Data set of crystals that contain sulfur: maximum lasting d-shell moment and Sommerfeld coefficient

For 8 crystals that contain sulfur we calculated the maximum lasting d-shell moment and Sommerfeld coefficient with PBEsol+DMFT, using w2dynamics 1.1.5 on the bands of Quantum ESPRESSO 7.5, and collected the results in the table below. The atomic positions and cell shapes were taken from a prior relaxation with r2SCAN+D3(BJ). DMFT describes the paramagnet at 600 K.

| crystal | structure | max. lasting moment of a d shell (μB) | Sommerfeld coefficient γ (mJ/(K²·mol of atoms)) |
|---|---|---|---|
| Hf2VTe2S4 | C2/m | 1.750 | 5.26 |
| VS2 | P6_3/mmc | 0.476 | 3.96 |
| Zr2TiVS8 | P-3m1 | 0.930 | 3.53 |
| Nb2S3O | Pm | 0.190 | 1.47 |
| RuS4 | C2/c | 0.106 | 1.30 |
| VWS4 | Cm | 0.279 | 1.24 |
| TaMoS4 | P-3m1 | 0.049 | 0.98 |
| Ti4Te5S3 | Cm | 0.118 | 0.96 |

Across the table, a larger maximum lasting d-shell moment tends to go with a larger Sommerfeld coefficient. Compare Zr2TiVS8 with VS2. Although Zr2TiVS8 has the larger maximum lasting d-shell moment (0.930 μB, against 0.476 μB), its Sommerfeld coefficient of 3.53 mJ/(K²·mol of atoms) is smaller than the 3.96 mJ/(K²·mol of atoms) of VS2. Averaging the Sommerfeld coefficient over the 4 crystals that contain vanadium gives 3.50 mJ/(K²·mol of atoms). The same average over the other crystals gives 1.18 mJ/(K²·mol of atoms). Hf2VTe2S4 has the largest Sommerfeld coefficient in the table, at 5.26 mJ/(K²·mol of atoms). The smallest Sommerfeld coefficient belongs to Ti4Te5S3, at 0.96 mJ/(K²·mol of atoms).